## Computed formation energy and volume per atom of crystals that contain oxygen

For 6 crystals that contain oxygen, the formation energy and volume per atom were calculated with mBEEF using VASP, and the results are collected in the table. The column for mean atomic mass was filled in from the formulas, not from the calculations.

```
crystal             mean atomic mass (u)  formation energy (eV/atom)  volume per atom (Å³)
AgAuO2 (R-3m)                       84.2                       0.024                  15.3
Sr2ZrPdO6 (Fm-3m)                   46.9                      -2.673                  13.1
Sr2TaFeO6 (P4/mmm)                  50.8                      -2.860                  12.8
HfWO4 (I4_1md)                      71.1                      -2.723                  11.7
HfGeO4 (I4_1/amd)                   52.5                      -2.849                  11.5
Zr3SnO8 (I-42m)                     43.4                      -3.222                  11.5
```

In this set, the formation energy was highest for AgAuO2, with 0.024 eV/atom, and lowest for Zr3SnO8, with -3.222 eV/atom. Crystals with a higher formation energy mostly had a larger volume per atom as well. HfWO4 did not follow this tendency. Its formation energy was higher than that of Sr2TaFeO6 (-2.723 eV/atom against -2.860 eV/atom), yet its volume per atom was smaller, at 11.7 Å³ against 12.8 Å³.